For 7 crystals that contain iron, the linear thermal expansion coefficient at 300 K, shear modulus, entropy at 298 K and heat capacity at 300 K were calculated with PBEsol in Quantum ESPRESSO 7.5, and the results are collected below.

| crystal | structure | linear thermal expansion at 300 K (×10⁻⁶/K) | shear modulus (GPa) | entropy at 298 K (J/(K·mol of atoms)) | isobaric heat capacity at 300 K (J/(K·mol of atoms)) |
|---|---|---|---|---|---|
| Mg2FeH6 | Fm-3m | 18.05 | 64.29 | 10.0 | 12.02 |
| Sr2FeH6 | Fm-3m | 14.56 | 35.13 | 13.3 | 12.15 |
| FeTe2 | Pnnm | 9.04 | 80.90 | 31.2 | 23.69 |
| FeSi | CsCl type | 8.88 | 124.48 | 19.4 | 21.42 |
| FeS2 | Pnnm | 7.07 | 140.11 | 16.8 | 20.28 |
| TaAlFe2 | Heusler | 6.29 | 149.66 | 23.4 | 22.13 |
| FeP2 | Pnnm | 5.51 | 166.80 | 16.7 | 20.05 |

At 166.80 GPa, the shear modulus of FeP2 is the highest in the table. At the other end stands Sr2FeH6, whose shear modulus of 35.13 GPa is the lowest. Crystals with a higher shear modulus tend to have a smaller linear thermal expansion coefficient at 300 K. One exception is Mg2FeH6, which has a higher shear modulus than Sr2FeH6 (64.29 GPa against 35.13 GPa) but a larger linear thermal expansion coefficient at 300 K (18.05 ×10⁻⁶/K against 14.56 ×10⁻⁶/K).